Each of the 7 crystals with the rock-salt structure in the table has been treated with PBEsol in the unnamed plane-wave code, and the Poisson's ratio, density of states near the Fermi level, Fermi velocity and density given there are the results of these calculations.

| crystal | Poisson's ratio | DOS within 0.2 eV of the Fermi level (states/eV per atom) | mean Fermi velocity (×10⁵ m/s) | density (g/cm³) |
|---|---|---|---|---|
| TaN | 0.3381 | 0.410 | 9.7 | 15.5 |
| YS | 0.3021 | 0.441 | 8.9 | 4.9 |
| LaS | 0.2923 | 0.561 | 7.0 | 5.8 |
| MnS | 0.1909 | 0.611 | 5.8 | 4.7 |
| TaP | 0.3207 | 0.667 | 7.3 | 11.2 |
| TaAs | 0.3725 | 0.754 | 6.3 | 12.1 |
| CeS | 0.2647 | 2.674 | 1.1 | 6.5 |

No crystal in the table exceeds TaAs in Poisson's ratio (0.3725), and none falls below MnS (0.1909). Broadly speaking, density and Poisson's ratio move together: the crystals whose density is higher mostly show a higher Poisson's ratio.

The tendency is not without exceptions. Thus CeS has a higher density than YS (6.5 g/cm³ against 4.9 g/cm³), yet its Poisson's ratio is lower: 0.2647 compared with 0.3021. No consistent trend appears in TaN 0.3381, TaP 0.3207, TaAs 0.3725: going down the group, the Poisson's ratio rises at some steps and falls at others.